# Volume per atom, Young's modulus and bulk modulus across a set of crystals of four elements

We start from 9 crystals of four elements. For each of them the table gives the volume per atom, Young's modulus and bulk modulus, calculated at the MACE-MPA-0 level with MACE.

| crystal | structure | volume per atom (Å³) | Young's modulus (GPa) | bulk modulus (GPa) |
|---|---|---|---|---|
| Mg3Zn2CuO6 | Cm | 12.3 | 100 | 121 |
| TaNb2Co8Mo | R3m | 12.6 | 213 | 225 |
| LiFe6SiGe3 | R3m | 12.7 | 131 | 119 |
| Co2NiPtSi8 | C2/m | 13.9 | 129 | 164 |
| CoNiOsSi6 | P3m1 | 13.9 | 88 | 171 |
| Zn2Cd3CuO6 | P3m1 | 14.5 | 58 | 103 |
| ZrTaSi2Ge2 | C2 | 16.2 | 265 | 171 |
| ZnIn4CdS8 | F-43m | 22.8 | 65 | 67 |
| La2Tl2Sb2O | Imm2 | 29.0 | 24 | 41 |

Crystals with a higher Young's modulus mostly have a higher bulk modulus as well, although this is a tendency rather than a strict rule. The tendency does not hold for LiFe6SiGe3 and CoNiOsSi6. The Young's modulus of LiFe6SiGe3 is higher, 131 GPa against 88 GPa, but its bulk modulus, 119 GPa, is lower than that of CoNiOsSi6, 171 GPa. The bulk modulus ranges from 41 GPa for La2Tl2Sb2O to 225 GPa for TaNb2Co8Mo.